**Data on change in volume per atom and substitution energy for tellurium-doped crystals that contain phosphorus**

Listed below are 8 tellurium-doped crystals that contain phosphorus with their change in volume per atom and substitution energy, as obtained from MACE-MPA-0 calculations in MACE.

| crystal | crystal structure | defect | change in volume (%) | substitution energy (eV) |
|---|---|---|---|---|
| Al4SbAsP2 | R3m | Te-doped, cell of 32 atoms | -0.1 | -0.434 |
| In3SbP2 | P3m1 | Te-doped, +2% biaxial strain in the (0001) plane, cell of 24 atoms | 0.4 | -0.324 |
| Ga2SbP | P3m1 | Te-doped, cell of 36 atoms | 0.4 | -0.369 |
| Al2AsP | P3m1 | Te-doped, cell of 36 atoms | 0.8 | 0.150 |
| InP | rock salt | Te-doped, cell of 54 atoms | 1.3 | -0.477 |
| In5As4P | R3m | Te-doped, cell of 30 atoms | 1.6 | 0.216 |
| Al4AsP3 | R3m | Te-doped, cell of 32 atoms | 2.1 | 0.887 |
| Ca3Hg3As2P | P3 | Te-doped, cell of 27 atoms | 3.7 | -0.456 |

In this set, the change in volume per atom shows no clear dependence on the substitution energy. Mean change in volume per atom: 0.2 % for the 3 crystals that contain antimony, 1.9 % for the rest.